### Calculated mean nearest-neighbour distance, density of states near the Fermi level and formation energy for crystals of space group P4/nmm

Here are mean nearest-neighbour distance, density of states near the Fermi level and formation energy for 7 crystals of space group P4/nmm. None of these are measured. They were calculated with optB88-vdW in CP2K 2026.2. Unlike the other columns, the mean atomic mass is not computed. The formula gives it.

```
crystal   mean nearest-neighbour distance (Å)  DOS within 0.2 eV of the Fermi level (states/eV per atom)  mean atomic mass (u)  formation energy (eV/atom)
TaVSi                                  2.5082                                                        0.8                  86.7                       -0.13
TiTaSi                                 2.6060                                                        0.6                  85.6                       -0.45
SrRuN2                                 2.1097                                                        0.6                  54.2                       -0.38
ZrTaSi                                 2.7546                                                        0.5                 100.1                       -0.66
HfTaSi                                 2.7260                                                        0.4                 129.2                       -0.60
LaPd2Sb2                               2.8354                                                        0.4                 119.1                       -0.76
ZrSiTe                                 2.8079                                                        0.2                  82.3                       -0.78
```

Compare formation energy and mean nearest-neighbour distance. In most cases, the crystal with the higher formation energy has the smaller mean nearest-neighbour distance. TaVSi and SrRuN2 are one exception. The formation energy of TaVSi is higher (-0.13 eV/atom against -0.38 eV/atom). But its mean nearest-neighbour distance is larger (2.5082 Å against 2.1097 Å). The largest mean nearest-neighbour distance in the table belongs to LaPd2Sb2. The smallest belongs to SrRuN2.